Results for films that contain tin: electron affinity and minimum direct gap

The values below were calculated, not measured. They cover electron affinity and minimum direct gap for 7 films that contain tin and were obtained with PW91 in SIESTA 5.4.2. The structures used here came from an earlier relaxation with PBE.

```
crystal            crystal structure             film  electron affinity (eV)  minimum direct gap (eV)
CaMg2Sn2S5(100)               I4/mmm            8.0 Å                   3.114                    1.482
Sn4PbTe2S3(11-20)                R3m            4.3 Å                   3.378                    1.279
Si4GeSn(010)                    Imm2  6.1 Å, H-capped                   3.520                    1.127
Mg2SiSnN4(100)                   I-4            4.7 Å                   3.547                    0.867
Ge2SnTe2Se(010)                   Cm            6.3 Å                   4.029                    0.983
Si3Ge4Sn2C(010)                   Cm            3.9 Å                   4.171                    0.812
GeSnO4(010)                     Cmmm           10.0 Å                   6.370                    0.751
```

Where the minimum direct gap was larger, the electron affinity was mostly smaller. The comparison of Ge2SnTe2Se(010) with Mg2SiSnN4(100) ran the other way. With 0.983 eV against 0.867 eV, Ge2SnTe2Se(010) had the larger minimum direct gap, yet its electron affinity of 4.029 eV was larger than the 3.547 eV of Mg2SiSnN4(100). Of the crystals listed, CaMg2Sn2S5(100) had the largest minimum direct gap, 1.482 eV, and GeSnO4(010) the smallest minimum direct gap, 0.751 eV. Crystals that contain germanium, 4 in all, averaged 0.918 eV in minimum direct gap, against 1.209 eV for the remaining ones.